GPAW calculations at the LDA level supplied the band gaps of the 9 crystals of space group Amm2 collected here. All geometries had first been relaxed with r2SCAN+rVV10, a different method from the one used here. Mean atomic masses are fixed by the formula alone and are not outputs of the calculations.

```json
[
  {"crystal": "Al2B4Sb3N3", "mean atomic mass (u)": 42.0, "band gap (eV)": 0.000},
  {"crystal": "B2PN", "mean atomic mass (u)": 16.7, "band gap (eV)": 0.336},
  {"crystal": "Al2B4P3N3", "mean atomic mass (u)": 19.3, "band gap (eV)": 0.599},
  {"crystal": "SnPbSeS", "mean atomic mass (u)": 109.2, "band gap (eV)": 0.488},
  {"crystal": "Al2B4As3N3", "mean atomic mass (u)": 30.3, "band gap (eV)": 0.492},
  {"crystal": "WMoSe6", "mean atomic mass (u)": 94.2, "band gap (eV)": 0.000},
  {"crystal": "Zn2SeS", "mean atomic mass (u)": 60.4, "band gap (eV)": 0.000},
  {"crystal": "Ge2SeS", "mean atomic mass (u)": 64.1, "band gap (eV)": 0.352},
  {"crystal": "PbSnS2", "mean atomic mass (u)": 97.5, "band gap (eV)": 0.431}
]
```

Replacing one element, step by step, by the one below it in the same group lowers the band gap throughout: Al2B4P3N3 0.599 eV, Al2B4As3N3 0.492 eV, Al2B4Sb3N3 0.000 eV. In this table, band gap and mean atomic mass show no clear relation. A close match in band gap does not guarantee one in mean atomic mass. SnPbSeS (0.488 eV) and Al2B4As3N3 (0.492 eV) show this, with mean atomic masses of 109.2 u and 30.3 u.